Point defects in crystals that contain cobalt: maximum atomic spin moment and density of states near the Fermi level

Below are 17 point defects in crystals that contain cobalt. For each one the maximum atomic spin moment and density of states near the Fermi level were calculated with PBEsol, using VASP 6.6.1. Structure relaxation was done earlier, with PBE.

| crystal | crystal structure | defect | max. spin moment of an atom (μB) | DOS within 0.4 eV of the Fermi level (states/eV per atom) |
|---|---|---|---|---|
| ScTiCo4 | F-43m | Co vacancy, cell of 23 atoms | 1.0 | 1.30 |
| CoRh | WC type | 12.5% Pd | 2.0 | 1.25 |
| CoIrRu2 | P3m1 | 16.7% Au | 1.7 | 1.12 |
| Zr2FeCo3 | R-3m | 25% Na | 2.2 | 1.10 |
| Mn3Co3Pt2 | P4mm | 12.5% Au | 3.5 | 1.10 |
| Mn3Co3Sn2 | Amm2 | 16.7% Ti | 2.8 | 1.08 |
| Fe2Co3Ni3 | Pmmm | 16.7% Mn | 3.0 | 1.01 |
| Fe6Co5Ni | Pmmm | 20% Zn | 2.8 | 0.97 |
| Fe3Co4Ni5 | Pmmm | 20% Ga | 2.7 | 0.95 |
| Fe5Co2 | Fmmm | 25% Zn | 2.6 | 0.93 |
| Fe3Co2Ni | P4/mmm | 25% Pt | 2.8 | 0.93 |
| Fe3Co5Pt2 | P4/mmm | 16.7% Ga | 2.8 | 0.92 |
| VFeCoSi | F-43m | Co-on-Fe antisite, cell of 32 atoms | 1.1 | 0.70 |
| CaCo2As2 | I4/mmm | 10% Ge | 0.6 | 0.67 |
| Mn2CoCuSb2 | R3m | Mn vacancy (4-fold site), cell of 23 atoms | 3.6 | 0.45 |
| Co2NiSi6 | P-3m1 | 25% Mn | 1.3 | 0.33 |
| CoNiSi4 | R-3m | Co-on-Si antisite (next to 4 Ni), cell of 48 atoms | 1.2 | 0.32 |

The maximum atomic spin moment and the density of states near the Fermi level show no clear relation in this table. Take the 3 crystals that contain manganese. Their maximum atomic spin moment is 3.3 μB on average. The remaining crystals average 2.0 μB.